# The shear modulus, transverse speed of sound and effective electron mass of crystals that contain silver from calculation

This table covers 6 crystals that contain silver. For each of them it gives the shear modulus, transverse speed of sound and effective electron mass. The values come from PBEsol calculations run in the unnamed code.

```json
[
  {"crystal": "NaAgCl2", "structure": "Pmmm", "shear modulus (GPa)": 11.2, "transverse speed of sound (km/s)": 1.678, "electron mass (mₑ)": 0.3},
  {"crystal": "Li4AgBr2Cl3", "structure": "Immm", "shear modulus (GPa)": 16.6, "transverse speed of sound (km/s)": 2.156, "electron mass (mₑ)": 0.5},
  {"crystal": "TaNbAg2O6", "structure": "R3", "shear modulus (GPa)": 40.6, "transverse speed of sound (km/s)": 2.236, "electron mass (mₑ)": 0.7},
  {"crystal": "Cs2AgAuO2", "structure": "Fmmm", "shear modulus (GPa)": 9.4, "transverse speed of sound (km/s)": 1.218, "electron mass (mₑ)": 0.3},
  {"crystal": "Al2GaAg3Se6", "structure": "C2", "shear modulus (GPa)": 17.9, "transverse speed of sound (km/s)": 1.843, "electron mass (mₑ)": 0.1},
  {"crystal": "CuAg3Br4", "structure": "P-43m", "shear modulus (GPa)": 5.2, "transverse speed of sound (km/s)": 0.975, "electron mass (mₑ)": 0.1}
]
```

Crystals with a larger effective electron mass mostly have a higher transverse speed of sound as well. An exception appears with Cs2AgAuO2 and Al2GaAg3Se6. With 0.3 mₑ, Cs2AgAuO2 has the larger effective electron mass, while Al2GaAg3Se6 has 0.1 mₑ. The transverse speed of sound of Cs2AgAuO2, 1.218 km/s, is lower than the 1.843 km/s of Al2GaAg3Se6.